Crystals that contain magnesium compared by Poisson's ratio, formation energy and transverse speed of sound

For 10 crystals that contain magnesium we calculated Poisson's ratio, formation energy and transverse speed of sound with PET-MAD-S 1.6, using UPET 0.3.1, and collected the results in the table.

```
crystal,Poisson's ratio,formation energy (eV/atom),transverse speed of sound (km/s)
Mg2CdHg2Te5 (C222),0.370,-0.634,1.4
MgIn2As (Cm),0.363,-0.200,1.5
Mg4Ga2Ag2Se3S5 (P1),0.350,-1.102,2.2
MgHfZn4 (F-43m),0.341,-0.143,2.0
Mg3Se2S (Imm2),0.336,-1.538,2.5
Mg2CdAg3 (P-3m1),0.331,-0.171,1.9
MgAuSb (half-Heusler),0.320,-0.475,1.9
RbNaMg2F6 (P4/mmm),0.253,-3.525,3.6
SrCaMg4 (P6_3mc),0.220,-0.132,2.9
Mg8Si3Ge (Pm-3m),0.180,-0.245,4.6
```

SrCaMg4 tops the table in formation energy with -0.132 eV/atom, while RbNaMg2F6 comes last with -3.525 eV/atom. In this table, the transverse speed of sound and the formation energy are not related in any clear way.